## Crystals that contain oxygen: density, band gap, net spin moment per atom and volume per atom

This entry collects density, band gap, net spin moment per atom and volume per atom of 7 crystals that contain oxygen. We calculated everything with LDA, using SIESTA 5.4.2.

```
crystal,density (g/cm³),band gap (eV),net moment per atom (μB),volume per atom (Å³)
VO2 (C2/m),4.2,0.0,0.32,10.825
VSnO2 (R-3m),6.4,0.0,0.46,13.081
Sr2ZrRuO6 (I4/m),6.2,0.0,0.19,12.478
Hf3VO8 (C222),7.8,0.0,0.08,12.719
VMoSn2O8 (Imm2),6.3,0.0,0.20,11.271
NbCrO4 (Cmmm),5.6,0.0,0.49,10.364
Nb2VSnO8 (Imm2),5.9,0.0,0.19,11.341
```

Of all crystals in the table, VSnO2 has the largest volume per atom (13.081 Å³) and NbCrO4 the smallest volume per atom (10.364 Å³). There is a general tendency for a higher density to come with a larger volume per atom. Not every pair follows it. For Hf3VO8 the density is 7.8 g/cm³ and for VSnO2 it is 6.4 g/cm³, but the volume per atom of Hf3VO8 (12.719 Å³) is smaller than that of VSnO2 (13.081 Å³). The density follows from two numbers: mean atomic mass in u divided by volume per atom in Å³, times 1.6605 for g/cm³. Usually LDA underestimates volumes slightly compared with measurement, and densities are slightly high as a result.